In what follows, 7 crystals of space group R3 are compared by their lattice parameter c and mean nearest-neighbour distance, all calculated with PBEsol+U in VASP 6.6.1.

\begin{tabular}{lrr}
\hline
crystal & c (Å) & mean nearest-neighbour distance (Å) \\
\hline
HfZn2SiO6 & 13.25 & 1.861 \\
NaTi2BiO6 & 13.60 & 2.025 \\
MgTiSb2S6 & 17.13 & 2.477 \\
Zn2SiSnO6 & 13.40 & 1.865 \\
TiCdSb2S6 & 17.31 & 2.481 \\
CaTiSb2S6 & 17.65 & 2.507 \\
TiZnSb2S6 & 16.79 & 2.407 \\
\hline
\end{tabular}

Every crystal holds the same rank by lattice parameter c as by mean nearest-neighbour distance. Across the table, the mean nearest-neighbour distance is largest for CaTiSb2S6 (2.507 Å) and smallest for HfZn2SiO6 (1.861 Å).